### Crystals that contain cadmium: band gaps

In this experiment 6 crystals that contain cadmium were calculated with LDA+SOC in Elk 10.4.9, and their band gaps are set out below. No relaxation was performed at this stage. The structures had already been relaxed with PBEsol. Mean atomic masses were obtained from the formulae rather than computed.

```
crystal              band gap (eV)  mean atomic mass (u)
CdAu (CsCl type)              0.00                154.69
Na3Cd (Fm-3m)                 0.00                 45.34
Cd2C (antifluorite)           0.00                 78.94
CdSe (zinc blende)            0.20                 95.69
CdTe (zinc blende)            0.21                120.00
CdS (zinc blende)             0.84                 72.23
```

Substituting one element down its group changes the band gap irregularly: CdS 0.84 eV, CdSe 0.20 eV, CdTe 0.21 eV. No clear relation between the mean atomic mass and the band gap appears in this table.